Listed here are 14 crystals that contain zirconium together with their density, formation energy and mean nearest-neighbour distance. The values were computed with PET-OMat-S in UPET. Unlike the other columns, the mean atomic mass was not calculated but derived from the formula.

| crystal | structure | density (g/cm³) | mean atomic mass (u) | formation energy (eV/atom) | mean nearest-neighbour distance (Å) |
|---|---|---|---|---|---|
| Zr2HfTi2N5 | Immm | 7.9 | 52.7 | -1.765 | 2.20 |
| ZrHfS4 | P2_1/m | 5.4 | 66.3 | -1.518 | 2.57 |
| ZrNb5N6 | C2/m | 7.9 | 53.3 | -1.089 | 2.20 |
| ZrTiSiGe | P2_1/m | 5.9 | 60.0 | -0.757 | 2.59 |
| Zr6FeTeS | P-6 | 7.1 | 84.8 | -0.632 | 2.70 |
| MgZrIr6Si4 | P6/mmm | 12.0 | 115.1 | -0.569 | 2.54 |
| ZrCoPt2Si4 | Pm | 9.0 | 81.6 | -0.545 | 2.40 |
| Zr3TaSi8 | C222 | 5.8 | 56.6 | -0.523 | 2.62 |
| ZrHf2Ti4NbSi8 | Pmm2 | 6.2 | 59.8 | -0.476 | 2.63 |
| ZrCo2Sn | Heusler | 8.7 | 82.0 | -0.398 | 2.73 |
| SrZrGa2Pb2 | Amm2 | 7.4 | 122.1 | -0.237 | 2.97 |
| BaZrAl8 | C2/m | 3.5 | 44.4 | -0.141 | 2.71 |
| ZrNiSi2Ge2 | F222 | 6.1 | 58.6 | -0.139 | 2.68 |
| Zr2HfGa | Heusler | 8.7 | 107.7 | -0.093 | 2.99 |

Among these crystals the formation energy is highest for Zr2HfGa (-0.093 eV/atom) and lowest for Zr2HfTi2N5 (-1.765 eV/atom). The data show that a larger mean nearest-neighbour distance is usually found alongside a higher formation energy. Compared with ZrTiSiGe, ZrCoPt2Si4 has a higher formation energy, -0.545 eV/atom against -0.757 eV/atom. Its mean nearest-neighbour distance, however, is smaller: 2.40 Å against 2.59 Å. For the 3 entries that contain titanium, the mean formation energy comes to -0.999 eV/atom. The rest of the table averages -0.535 eV/atom.